### Table of density and mean nearest-neighbour distance, crystals that contain silicon

For 15 crystals that contain silicon, the density and mean nearest-neighbour distance were calculated in MACE with MACE-MPA-0. The results are tabulated here. The mean atomic mass requires no calculation beyond the formula.

| crystal | mean atomic mass (u) | density (g/cm³) | mean nearest-neighbour distance (Å) |
|---|---|---|---|
| NbWMoSi6 (Imm2) | 60.13 | 7.20 | 2.62 |
| W3Si5Ge (Imm2) | 84.95 | 10.24 | 2.61 |
| NbWSi2 (Pmc2_1) | 83.23 | 9.31 | 2.50 |
| Si5PbN8 (Pm) | 32.83 | 4.71 | 1.77 |
| TaWSi3Ge (P4mm) | 86.95 | 10.00 | 2.64 |
| Cu3Si (I4/mmm) | 54.68 | 7.56 | 2.57 |
| VW2Si6 (C2/m) | 65.24 | 8.14 | 2.55 |
| NbSi2 (P6/mmm) | 49.69 | 5.54 | 2.58 |
| SiGeSnPb2C3 (Pmm2) | 83.73 | 7.46 | 2.16 |
| SiGeO4 (Pc) | 27.45 | 2.79 | 1.67 |
| MoSiGe (P3_212) | 65.55 | 7.56 | 2.61 |
| ZrSiO4 (Pmmm) | 30.55 | 4.68 | 1.90 |
| RhSi (Pnma) | 65.50 | 7.77 | 2.43 |
| Li2HgSiTeSe3 (P1) | 75.88 | 4.71 | 2.45 |
| NiAg2PtSi4 (Pm) | 72.73 | 7.05 | 2.39 |

Where the density is higher, the mean atomic mass is usually higher too. Cu3Si runs against this: its density is higher than that of Li2HgSiTeSe3 (7.56 g/cm³ against 4.71 g/cm³), yet its mean atomic mass is lower (54.68 u against 75.88 u).

Density is mean atomic mass over volume per atom. For Li2HgSiTeSe3 the mass is larger, but the volume per atom is 26.728 Å³ against 12.007 Å³ for Cu3Si, so Li2HgSiTeSe3 comes out less dense. Range of the density: from 2.79 g/cm³ for SiGeO4 to 10.24 g/cm³ for W3Si5Ge. The density of ZrSiO4 and of Li2HgSiTeSe3 is almost equal, 4.68 g/cm³ against 4.71 g/cm³. The mean atomic mass is not: 30.55 u against 75.88 u.